### Overview of formation energy and lattice parameter c in crystals of space group I4/mmm that contain carbon

The table below lists the formation energy and lattice parameter c of 7 crystals of space group I4/mmm that contain carbon, all calculated with AM05 in VASP 6.6.1.

```
crystal  formation energy (eV/atom)    c (Å)
YNi2B2C                      -0.539  10.2881
Sc2BC2                       -0.569  10.6100
YPd2B2C                      -0.526  10.6949
Sc2PC2                       -0.457  11.3748
Li2YB2C                      -0.128  12.1582
Sc2GaC2                      -0.382  12.2169
Sc2AlC2                      -0.402  12.4571
```

The formation energy is highest for Li2YB2C and lowest for Sc2BC2, at -0.128 eV/atom and -0.569 eV/atom respectively. There is a general tendency here: where the lattice parameter c is larger, the formation energy is usually higher as well.

This does not hold for Sc2AlC2 and Li2YB2C. The lattice parameter c of Sc2AlC2 is larger (12.4571 Å against 12.1582 Å), but its formation energy of -0.402 eV/atom is lower than the -0.128 eV/atom of Li2YB2C. The lattice parameter c of Li2YB2C and of Sc2GaC2 is nearly identical, at 12.1582 Å and 12.2169 Å, yet the formation energy is -0.128 eV/atom for Li2YB2C and -0.382 eV/atom for Sc2GaC2. Replacing one element by the one below it in its group gives the series Sc2BC2 -0.569 eV/atom, Sc2AlC2 -0.402 eV/atom, Sc2GaC2 -0.382 eV/atom, and the formation energy rises each time.